Table of ionisation energy, surface energy, minimum direct gap and mean nearest-neighbour distance for films with (010) faces

The table lists the ionisation energy, surface energy, minimum direct gap and mean nearest-neighbour distance of 20 films with (010) faces. All values were calculated with PBEsol in VASP.

| crystal | crystal structure | film | ionisation energy (eV) | surface energy (J/m²) | minimum direct gap (eV) | mean nearest-neighbour distance (Å) |
|---|---|---|---|---|---|---|
| Li5BrCl4(010) | Immm | 7.7 Å | 6.13 | 0.17 | 4.8 | 2.503 |
| Pb5Te3Se2(010) | C2/m | 6.3 Å | 4.39 | 0.19 | 1.0 | 2.897 |
| SnPb2TeSe2(010) | Imm2 | 9.3 Å | 4.29 | 0.24 | 0.5 | 2.944 |
| BaSnO2(010) | P2_1/c | 16.4 Å | 3.46 | 0.28 | 1.7 | 2.215 |
| GeSnS2(010) | Cm | 5.9 Å | 4.38 | 0.41 | 0.6 | 2.426 |
| Al4Sb3As(010) | Cm | 4.3 Å | 5.27 | 0.55 | 1.6 | 2.522 |
| AlIn2As2P(010) | Imm2 | 12.5 Å | 4.99 | 0.57 | 1.1 | 2.486 |
| Y2O3(010) | Pccn | 12.1 Å | 4.14 | 0.64 | 2.5 | 2.117 |
| Al3Ga2As3P2(010) | Cm | 4.0 Å | 5.63 | 0.67 | 2.0 | 2.334 |
| Li2PdO2(010) | Immm | 3.8 Å | 3.77 | 0.69 | 1.6 | 1.925 |
| Al2GaAsP2(010) | Imm2 | 3.9 Å | 5.63 | 0.72 | 1.9 | 2.316 |
| Ta2O5(010) | Pmmn | 13.0 Å | 5.63 | 0.75 | 1.9 | 1.928 |
| Al2GaAs3(010) | Imm2 | 12.1 Å | 5.18 | 0.84 | 1.5 | 2.446 |
| Al6SbAsP4(010) | Cm | 17.9 Å | 5.08 | 0.97 | 1.0 | 2.386 |
| YSc2AlInN5(010) | Imm2 | 4.6 Å | 3.82 | 0.98 | 1.1 | 2.155 |
| TiO2(010) | Pbcn | 8.2 Å | 7.19 | 1.00 | 2.7 | 1.838 |
| Sc3In2N5(010) | Immm | 6.8 Å | 4.03 | 1.11 | 1.2 | 2.223 |
| SnSiO4(010) | P2_1/c | 4.6 Å | 8.11 | 1.12 | 2.2 | 1.767 |
| TiSiO4(010) | Pmc2_1 | 15.3 Å | 6.53 | 1.35 | 3.1 | 1.655 |
| Ti2N2O(010) | Cmc2_1 | 6.0 Å | 4.82 | 1.42 | 2.2 | 1.797 |

The smallest mean nearest-neighbour distance belongs to TiSiO4(010) (1.655 Å). The largest belongs to SnPb2TeSe2(010) (2.944 Å). The surface energy tends to fall as the mean nearest-neighbour distance rises. When the mean nearest-neighbour distance is larger, the surface energy is mostly lower. Al2GaAs3(010) and BaSnO2(010) go against this trend. Al2GaAs3(010) has the larger mean nearest-neighbour distance of the two, 2.446 Å against 2.215 Å. Yet its surface energy is higher: 0.84 J/m² against 0.28 J/m². Al6SbAsP4(010) likewise goes against the tendency when set beside Y2O3(010). Its mean nearest-neighbour distance of 2.386 Å exceeds the 2.117 Å of Y2O3(010). However, the surface energy of Al6SbAsP4(010) is higher: 0.97 J/m², against 0.64 J/m² for Y2O3(010). Compare GeSnS2(010) and Al6SbAsP4(010). Their mean nearest-neighbour distance is almost equal, at 2.426 Å and 2.386 Å. Their surface energy differs, at 0.41 J/m² and 0.97 J/m².